A comparison of Poisson's ratio, mean nearest-neighbour distance and band gap in crystals that contain oxygen

Listed below are the Poisson's ratio, mean nearest-neighbour distance and band gap of 7 crystals that contain oxygen, as obtained from calculations at the LDA level with the unnamed plane-wave code. Unlike the other columns, the mean atomic mass is not a result of the calculations but is obtained from the formula of each crystal.

| crystal | Poisson's ratio | mean nearest-neighbour distance (Å) | band gap (eV) | mean atomic mass (u) |
|---|---|---|---|---|
| WMoO4 (Cmmm) | 0.2909 | 1.948 | 0.00 | 57 |
| ZnCdO2 (P3m1) | 0.4102 | 1.986 | 0.00 | 52 |
| CdO (wurtzite) | 0.4357 | 2.154 | 0.00 | 64 |
| LiCoO2 (R-3m) | 0.2629 | 1.928 | 0.98 | 24 |
| OsO3 (ReO3 type) | 0.2915 | 1.851 | 0.00 | 60 |
| IrO2 (Pa-3) | 0.3010 | 1.975 | 0.00 | 75 |
| WO3 (ReO3 type) | 0.2785 | 1.888 | 0.56 | 58 |

With a Poisson's ratio of 0.4357, CdO stands at the top of the set. LiCoO2 stands at the bottom, with 0.2629. For most pairs of crystals in the table, the one with the larger band gap has the lower Poisson's ratio.